**Calculated effective hole mass, volume per atom and effective electron mass of crystals that contain gallium**

We computed the effective hole mass, volume per atom and effective electron mass of 9 crystals that contain gallium with vdW-DF-C09 in SIESTA. The values are listed below.

| crystal | structure | hole mass (mₑ) | volume per atom (Å³) | electron mass (mₑ) |
|---|---|---|---|---|
| GaIn4P5 | I-4 | 0.1 | 24.882 | 0.054 |
| Ga2TeSe | P6_3mc | 0.1 | 27.686 | 0.079 |
| Ga7As3P4 | R3m | 0.2 | 21.802 | 0.066 |
| AlGa4P5 | R3m | 0.2 | 20.723 | 0.342 |
| AgGaS2 | I-42d | 0.4 | 21.549 | 0.139 |
| Lu2GaInO6 | P-3m1 | 0.5 | 13.565 | 0.210 |
| MgAlGaO4 | R3m | 1.0 | 10.498 | 0.299 |
| ScGaO3 | R3c | 2.0 | 10.746 | 0.475 |
| Al2GaInO6 | Cm | 2.3 | 10.898 | 0.283 |

Looking down the table, one sees that the effective hole mass mostly runs opposite to the volume per atom: crystals with a larger volume per atom usually have a smaller effective hole mass. The trend does not hold for Al2GaInO6 and MgAlGaO4. Although Al2GaInO6 has the larger volume per atom of the two (10.898 Å³ against 10.498 Å³), its effective hole mass is larger than that of MgAlGaO4 (2.3 mₑ against 1.0 mₑ). The 4 crystals that contain oxygen have a mean volume per atom of 11.427 Å³, compared with 23.328 Å³ for the remaining crystals. Among the crystals in the table, Ga2TeSe has the largest volume per atom (27.686 Å³) and MgAlGaO4 has the smallest volume per atom (10.498 Å³).